The densities of states near the Fermi level of crystals of the CsCl type

VASP was used to compute the densities of states near the Fermi level of 9 crystals of the CsCl type with r2SCAN. The table collects the results. The crystal structures were relaxed beforehand with a different method, PBE. The mean atomic mass is simply worked out from the chemical formula, not from the calculations.

| crystal | DOS within 0.2 eV of the Fermi level (states/eV per atom) | mean atomic mass (u) |
|---|---|---|
| MgZn | 0.30 | 45 |
| BeNi | 0.47 | 34 |
| SiSn | 0.52 | 73 |
| SiPb | 0.58 | 118 |
| TiCo | 0.62 | 53 |
| CoPt | 0.77 | 127 |
| ScRu | 0.84 | 73 |
| YSi | 0.97 | 58 |
| AlFe | 1.42 | 41 |

The density of states near the Fermi level ranges from 0.30 states/eV per atom for MgZn up to 1.42 states/eV per atom for AlFe. Knowing the mean atomic mass of a crystal in this table tells you little about its density of states near the Fermi level.